# Point defects in crystals that contain molybdenum, change in volume per atom, distance to the site's neighbours and substitution energy from calculation

The table lists the change in volume per atom, distance to the site's neighbours and substitution energy of 13 point defects in crystals that contain molybdenum, calculated with PBE+D3(BJ) in VASP.

```
crystal    crystal structure                                                                 defect  change in volume (%)  mean distance to neighbours (Å)  substitution energy (eV)
MoTeS                 P6_3mc                                             Sb-doped, cell of 24 atoms                   3.6                             2.82                     3.828
NbMoSeS3                P3m1                                             Te-doped, cell of 24 atoms                   2.5                             2.70                     0.995
MoSnSe4                P-6m2                                              I-doped, cell of 24 atoms                   2.2                             2.78                     0.522
TaWMo2Se8               Pmm2                                              I-doped, cell of 24 atoms                   0.5                             2.73                     0.804
WMoSeS3                 P3m1                                             Ta-doped, cell of 36 atoms                   0.5                             2.49                    −0.541
Mo2TeS3                 P3m1                                             Re-doped, cell of 24 atoms                   0.2                             2.40                     1.802
WMoSe4                 P-6m2   Nb-doped, −1.2% biaxial strain in the (0001) plane, cell of 24 atoms                  −0.4                             2.55                    −0.321
TaMoSe4                P-6m2   V-doped, −0.75% biaxial strain in the (0001) plane, cell of 24 atoms                  −0.6                             2.49                     0.160
MoSnSe2S2               P3m1                                             Sc-doped, cell of 24 atoms                  −1.0                             2.59                    −3.801
WMo3S8                  Pmm2                                              N-doped, cell of 24 atoms                  −1.3                             2.00                     1.791
VMoS4                  P-6m2                                             Cl-doped, cell of 24 atoms                  −1.4                             2.45                     0.622
ZrMoTeS3                P3m1                                             Ta-doped, cell of 24 atoms                  −1.5                             2.44                     0.963
MoSe2                    R3m  As-doped, −0.75% biaxial strain in the (0001) plane, cell of 36 atoms                  −1.9                             2.54                     1.388
```

The change in volume per atom of Sb-doped MoTeS, 3.6 %, is the maximum of the set. The minimum, −1.9 %, belongs to As-doped MoSe2. Crystals with a larger change in volume per atom tend to have a larger distance to the site's neighbours. Re-doped Mo2TeS3 deviates from this trend: its change in volume per atom (0.2 %) exceeds that of As-doped MoSe2 (−1.9 %), yet its distance to the site's neighbours (2.40 Å) is smaller than that of As-doped MoSe2 (2.54 Å). A second exception is Ta-doped WMoSeS3 against Sc-doped MoSnSe2S2: the change in volume per atom of Ta-doped WMoSeS3 is larger (0.5 % against −1.0 %), yet its distance to the site's neighbours is smaller (2.49 Å against 2.59 Å). The defects considered carry no charge, and the elemental phases serve as the source and sink of exchanged atoms.